Computed distance to the site's neighbours, gap between filled and empty levels and change in volume per atom for germanium-doped crystals that contain sulfur

The table lists the distance to the site's neighbours, gap between filled and empty levels and change in volume per atom of 8 germanium-doped crystals that contain sulfur, calculated with PBEsol in the unnamed plane-wave code.

| crystal | crystal structure | defect | mean distance to neighbours (Å) | gap between filled and empty levels (eV) | change in volume (%) |
|---|---|---|---|---|---|
| In4CdSb4S | R3m | Ge-doped, cell of 30 atoms | 2.605 | 0.00 | -1.401 |
| TiNiBi2S6 | R3 | Ge-doped, cell of 40 atoms | 2.578 | 0.00 | -1.403 |
| In2HgS4 | I4_1/amd | Ge-doped, cell of 28 atoms | 2.527 | 0.00 | -0.892 |
| Ga2S3 | Cc | Ge-doped, cell of 30 atoms | 2.394 | 0.00 | 1.160 |
| MgCu2SiS4 | Pmn2_1 | Ge-doped, cell of 32 atoms | 2.243 | 1.37 | 0.900 |
| ZnAg2SiS4 | Pc | Ge-doped, cell of 32 atoms | 2.236 | 1.47 | 0.855 |
| PbSb2S3O3 | Cm | Ge-doped, cell of 27 atoms | 1.857 | 0.23 | -0.691 |
| CuCSN | R3m | Ge-doped, cell of 52 atoms | 1.681 | 0.39 | 1.081 |

A larger gap between filled and empty levels mostly goes with a smaller distance to the site's neighbours. Ge-doped MgCu2SiS4 departs from this trend: its gap between filled and empty levels of 1.37 eV exceeds the 0.23 eV of Ge-doped PbSb2S3O3, yet its distance to the site's neighbours of 2.243 Å is larger than the 1.857 Å of Ge-doped PbSb2S3O3.